**Formation energy, lattice parameter a and density across crystals of space group P3m1 that contain rhodium**

The formation energy, lattice parameter a and density shown below for 10 crystals of space group P3m1 that contain rhodium were calculated with PBEsol, with every run done in GPAW 26.7.0.

| crystal | formation energy (eV/atom) | a (Å) | density (g/cm³) |
|---|---|---|---|
| TiAl2Rh | −0.38 | 2.889 | 5.577 |
| AlCuRh | −0.26 | 2.758 | 8.035 |
| Cu2AgRh | 0.13 | 2.678 | 10.417 |
| Co2AgRh | 0.19 | 2.647 | 10.502 |
| CuRh | 0.06 | 2.641 | 10.823 |
| CoRh | 0.08 | 2.611 | 10.928 |
| Cu2PtRh | 0.04 | 2.661 | 13.396 |
| PtRhMo2 | 0.01 | 2.750 | 13.693 |
| PtRhRu2 | 0.03 | 2.706 | 14.978 |
| Pt7Rh3 | 0.07 | 2.720 | 18.868 |

Of all the crystals in the table, Co2AgRh has the highest formation energy (0.19 eV/atom) and TiAl2Rh has the lowest formation energy (−0.38 eV/atom). Crystals with a higher formation energy tend to have a smaller lattice parameter a, though not without exceptions. The trend has exceptions. Cu2AgRh has a higher formation energy than CuRh (0.13 eV/atom against 0.06 eV/atom), yet its lattice parameter a, 2.678 Å, is larger than that of CuRh, 2.641 Å.